For 9 films that contain magnesium, the table gives the minimum direct gap and ionisation energy calculated with RPBE in SIESTA. Relaxation of the structures had been done with PBE in advance.

```
crystal,crystal structure,film,minimum direct gap (eV),ionisation energy (eV)
MgCdSe2(10-10),P6_3mc,11.2 Å,1.39,5.66
Mg2Cd2TeSe3(11-20),P3m1,11.0 Å,1.97,5.69
Mg3Cd3Te2SeS3(10-10),P31m,6.5 Å,2.40,5.70
MgTi2O5(001),Cmcm,15.2 Å,2.55,5.70
Mg2Zn2HgTe5(11-20),R3m,4.5 Å,2.51,5.50
Mg2ZnCdS4(11-20),P3m1,8.1 Å,2.88,6.06
MgZn4Te5(11-20),R3m,8.8 Å,2.21,5.29
Mg2ZnHgTe4(11-20),R3m,9.1 Å,1.88,5.37
KMgAs(100),P4/nmm,9.2 Å,1.14,3.11
```

The highest ionisation energy in the table belongs to Mg2ZnCdS4(11-20) (6.06 eV), the lowest to KMgAs(100) (3.11 eV). The table shows a tendency for a larger minimum direct gap to go along with a higher ionisation energy. Against the tendency, MgZn4Te5(11-20) has a larger minimum direct gap than MgCdSe2(10-10) (2.21 eV against 1.39 eV) and still an ionisation energy that is lower, 5.29 eV against 5.66 eV. Ionisation energy averages 5.78 eV among the 4 crystals that contain cadmium and 4.99 eV among the others.